The table lists the elastic constant C12 and elastic constant C33 of 8 crystals that contain antimony, calculated with PBE+D3 in SIESTA.

| crystal | C12 (GPa) | C33 (GPa) |
|---|---|---|
| AlIn2Sb3 (I-4m2) | 20.0 | 65.0 |
| Ga3SbP2 (I-4m2) | 20.5 | 100.5 |
| Ga3SbAs2 (I-4m2) | 21.1 | 91.3 |
| BiSbTe2Se (R3m) | 24.5 | 51.9 |
| Sb2TeSeS (R3m) | 25.0 | 44.4 |
| AlGaSbAs (P3m1) | 39.0 | 126.7 |
| AlGaSbP (P3m1) | 40.6 | 139.9 |
| Sb2IBrO2 (P4mm) | 50.8 | 34.1 |

Sorting by the elastic constant C12 does not give any clear pattern in the elastic constant C33. The elastic constant C12 ranges from 20.0 GPa for AlIn2Sb3 to 50.8 GPa for Sb2IBrO2.